Films that contain silicon, calculated density of states near the Fermi level, mean nearest-neighbour distance and work function

The table lists density of states near the Fermi level, mean nearest-neighbour distance and work function for 12 films that contain silicon, calculated with PBEsol in the unnamed code.

| crystal | crystal structure | film | DOS within 0.2 eV of the Fermi level (states/eV per atom) | mean nearest-neighbour distance (Å) | work function (eV) |
|---|---|---|---|---|---|
| ZrTiSi4(110) | F222 | 8.5 Å | 0.611 | 2.5355 | 4.04 |
| LaPt2Si2(110) | P4/nmm | 4.3 Å | 0.717 | 2.5114 | 4.01 |
| Ni2Pd3PtSi3(010) | Amm2 | 15.8 Å | 0.288 | 2.3395 | 4.78 |
| AlPd4Si3(001) | – | 12 Å, Al at the surface | 0.279 | 2.4190 | 4.11 |
| Si3C(11-20) | R3m | 9.9 Å | 0.307 | 1.9989 | 4.74 |
| TiTaSi4(100) | Amm2 | 3.5 Å | 0.986 | 2.4690 | 4.71 |
| Co4SiGe3(010) | Cm | 7.3 Å | 0.851 | 2.2714 | 4.82 |
| Ti2Si3Ge(100) | C2 | 8.4 Å | 0.481 | 2.5343 | 4.27 |
| La2Sc4Pt9Si6(010) | – | 13 Å, La at the surface | 0.386 | 2.5285 | 2.39 |
| TiWSi2Ge2(110) | F222 | 4.1 Å | 0.560 | 2.4686 | 4.29 |
| CoNiSiGe(010) | P2_1/m | 6.5 Å | 0.725 | 2.2375 | 4.71 |
| Ca5Co6Pd4Si10(100) | – | 10 Å, Pd at the surface | 0.620 | 2.4166 | 4.10 |

Of the crystals listed, ZrTiSi4(110) has the largest mean nearest-neighbour distance (2.5355 Å) and Si3C(11-20) the smallest mean nearest-neighbour distance (1.9989 Å). In most cases, the mean nearest-neighbour distance decreases as the work function increases. The trend does not hold for TiTaSi4(100) and Ca5Co6Pd4Si10(100). With 4.71 eV against 4.10 eV, the work function of TiTaSi4(100) is larger, while its mean nearest-neighbour distance, 2.4690 Å against 2.4166 Å, is larger. The tendency also fails for ZrTiSi4(110) and La2Sc4Pt9Si6(010). With work function values of 4.04 eV and 2.39 eV, ZrTiSi4(110) has the larger work function, yet its mean nearest-neighbour distance, 2.5355 Å, is larger than that of La2Sc4Pt9Si6(010), 2.5285 Å. Si3C(11-20) and TiTaSi4(100) match closely in work function, at 4.74 eV and 4.71 eV, while their mean nearest-neighbour distance values, 1.9989 Å and 2.4690 Å, are clearly apart.